### Data on crystals that contain tellurium: band gap and formation energy

This table collects calculated band gap and formation energy for 13 crystals that contain tellurium, obtained with r2SCAN as implemented in GPAW.

| crystal | structure | band gap (eV) | formation energy (eV/atom) |
|---|---|---|---|
| HfTeH2O6 | R-3 | 3.608 | −1.65 |
| ScAgTeS | Pmm2 | 0.231 | −1.07 |
| Cd5HgTe6 | P31m | 0.905 | −0.50 |
| Ir3TeSe5 | Cm | 0.000 | −0.40 |
| Tl4PbTe3 | I4/mcm | 0.414 | −0.39 |
| CdHg5Te6 | P31m | 0.000 | −0.28 |
| Mg2CdWTe6 | Imm2 | 0.000 | −0.18 |
| GaAgTe2 | R-3m | 0.000 | −0.17 |
| Ag3SbTe4 | C2/m | 0.000 | −0.07 |
| Au2GeTe3 | Imm2 | 0.000 | −0.04 |
| GeBiSbTe4 | C2/m | 0.000 | 0.04 |
| FeTe | NiAs type | 0.000 | 0.10 |
| ReTe2 | Pa-3 | 0.000 | 0.19 |

Where the formation energy is higher, the band gap is in most cases smaller. For Cd5HgTe6 and ScAgTeS, the tendency is reversed. Although Cd5HgTe6 has the higher formation energy (−0.50 eV/atom against −1.07 eV/atom), its band gap of 0.905 eV is larger than that of ScAgTeS, 0.231 eV. Among these crystals, the highest formation energy belongs to ReTe2, at 0.19 eV/atom, and the lowest to HfTeH2O6, at −1.65 eV/atom.